A table of band gap, ionisation energy, mean nearest-neighbour distance and surface energy for films with (010) faces that contain tellurium

Here are the band gap, ionisation energy, mean nearest-neighbour distance and surface energy I calculated for 11 films with (010) faces that contain tellurium, using PBEsol as implemented in the unnamed plane-wave code.

| crystal | crystal structure | film | band gap (eV) | ionisation energy (eV) | mean nearest-neighbour distance (Å) | surface energy (J/m²) |
|---|---|---|---|---|---|---|
| TlAgTe(010) | Pnma | 4.8 Å | 0.41 | 3.998 | 2.8479 | 0.3 |
| Pb5Te2Se2S(010) | R3m | 4.4 Å | 1.39 | 4.790 | 2.8196 | 0.3 |
| ZrInAgTe3(010) | P2_1/m | 8.2 Å | 0.69 | 4.993 | 2.7994 | 0.4 |
| ZnCd3HgTe5(010) | Cm | 9.1 Å | 1.28 | 5.182 | 2.7008 | 0.2 |
| Nb2Te3(010) | C2/m | 3.6 Å | 0.16 | 4.653 | 2.6614 | 0.8 |
| ZnCdTe2(010) | Cm | 8.8 Å | 1.61 | 5.237 | 2.6393 | 0.3 |
| Sb4Te3Se3(010) | C2/m | 4.2 Å | 1.35 | 5.070 | 2.6375 | 0.2 |
| Mg2Cd3Te3Se2(010) | Cm | 4.5 Å | 2.33 | 5.734 | 2.5960 | 0.3 |
| Ga2In2Te5S(010) | Cm | 4.2 Å | 1.46 | 5.592 | 2.5520 | 0.2 |
| Mg2Zn4Te3S3(010) | Cm | 12.4 Å | 1.77 | 5.461 | 2.3876 | 0.2 |
| ZnBe2CdTe3Se(010) | Cm | 8.2 Å | 2.11 | 5.534 | 2.3715 | 0.4 |

Of all the crystals in the table, TlAgTe(010) has the largest mean nearest-neighbour distance, at 2.8479 Å, while ZnBe2CdTe3Se(010) has the smallest, at 2.3715 Å. The mean nearest-neighbour distance and the ionisation energy broadly run against each other here, so that a larger mean nearest-neighbour distance usually comes with a lower ionisation energy. ZrInAgTe3(010) and Nb2Te3(010) go against the trend. With a mean nearest-neighbour distance of 2.7994 Å, ZrInAgTe3(010) lies above Nb2Te3(010) at 2.6614 Å, while its ionisation energy is higher, at 4.993 eV against 4.653 eV.